The following table contains the density of states near the Fermi level and work function of 9 films with (111) faces. All values are calculated, using PBE in VASP. All calculations start from geometries relaxed with PBEsol.

```
crystal     crystal structure                    film  DOS within 0.2 eV of the Fermi level (states/eV per atom)  work function (eV)
La3Mg(111)         Cu3Au type                   8.7 Å                                                      1.362                3.04
Mn3Ge(111)         Cu3Au type                   6.2 Å                                                      1.291                4.55
W(111)                  Pm-3n                   8.4 Å                                                      0.900                4.42
NiSi2(111)                  –  9 Å, Si at the surface                                                      0.323                4.47
Al3Co(111)         Cu3Au type                   6.5 Å                                                      0.651                4.37
ScIr3(111)                  –  9 Å, Sc at the surface                                                      1.005                4.52
Al3Cu(111)         Cu3Au type                   6.7 Å                                                      0.406                4.11
Cu(111)                   fcc                  10.3 Å                                                      0.313                4.80
FeNi3(111)         Cu3Au type                   6.0 Å                                                      0.939                5.04
```

The largest work function in the table belongs to FeNi3(111), at 5.04 eV. The smallest belongs to La3Mg(111), at 3.04 eV. For these crystals, knowing the density of states near the Fermi level gives little indication of the work function.